The table holds the outward shift of the neighbours, density of states near the Fermi level and maximum shift of a host atom of 10 carbon vacancies. All values are my own calculations with r2SCAN, run in VASP 6.6.1.

```json
[
  {"crystal": "W4MoC5", "crystal structure": "Cm", "defect": "C vacancy (site 5 of 5), cell of 29 atoms", "mean outward shift of neighbours (Å)": 0.0, "DOS within 0.4 eV of the Fermi level (states/eV per atom)": 0.2, "max. shift of a host atom (Å)": 0.046},
  {"crystal": "HfTaC2", "crystal structure": "R-3m", "defect": "C vacancy (next to 6 Hf), cell of 31 atoms", "mean outward shift of neighbours (Å)": 0.1, "DOS within 0.4 eV of the Fermi level (states/eV per atom)": 0.3, "max. shift of a host atom (Å)": 0.058},
  {"crystal": "Ti2GeC", "crystal structure": "P6_3/mmc", "defect": "C vacancy, cell of 31 atoms", "mean outward shift of neighbours (Å)": 0.1, "DOS within 0.4 eV of the Fermi level (states/eV per atom)": 0.5, "max. shift of a host atom (Å)": 0.060},
  {"crystal": "HfC", "crystal structure": "rock salt", "defect": "C vacancy, cell of 31 atoms", "mean outward shift of neighbours (Å)": 0.1, "DOS within 0.4 eV of the Fermi level (states/eV per atom)": 0.2, "max. shift of a host atom (Å)": 0.081},
  {"crystal": "ZrTi2C3", "crystal structure": "P-3m1", "defect": "C vacancy (next to 6 Ti), cell of 23 atoms", "mean outward shift of neighbours (Å)": 0.1, "DOS within 0.4 eV of the Fermi level (states/eV per atom)": 0.2, "max. shift of a host atom (Å)": 0.085},
  {"crystal": "Zr3CN", "crystal structure": "R3c", "defect": "C vacancy, cell of 29 atoms", "mean outward shift of neighbours (Å)": 0.1, "DOS within 0.4 eV of the Fermi level (states/eV per atom)": 0.6, "max. shift of a host atom (Å)": 0.091},
  {"crystal": "TaNbC2", "crystal structure": "P-6m2", "defect": "C vacancy (next to 2 Nb and 3 Ta), cell of 31 atoms", "mean outward shift of neighbours (Å)": 0.0, "DOS within 0.4 eV of the Fermi level (states/eV per atom)": 0.4, "max. shift of a host atom (Å)": 0.097},
  {"crystal": "TiTaNbC3", "crystal structure": "I4mm", "defect": "C vacancy (next to 1 Nb, 4 Ta and 1 Ti), cell of 29 atoms", "mean outward shift of neighbours (Å)": 0.1, "DOS within 0.4 eV of the Fermi level (states/eV per atom)": 0.3, "max. shift of a host atom (Å)": 0.100},
  {"crystal": "HfTiCN", "crystal structure": "P4/mmm", "defect": "C vacancy, cell of 31 atoms", "mean outward shift of neighbours (Å)": 0.1, "DOS within 0.4 eV of the Fermi level (states/eV per atom)": 0.3, "max. shift of a host atom (Å)": 0.127},
  {"crystal": "Ge5C", "crystal structure": "P3m1", "defect": "C vacancy, cell of 23 atoms", "mean outward shift of neighbours (Å)": -0.2, "DOS within 0.4 eV of the Fermi level (states/eV per atom)": 0.2, "max. shift of a host atom (Å)": 1.245}
]
```

In this set the maximum shift of a host atom is smallest for the C vacancy in W4MoC5 (0.046 Å) and largest for the C vacancy in Ge5C (1.245 Å). I see no clear relation between the maximum shift of a host atom and the outward shift of the neighbours in this table.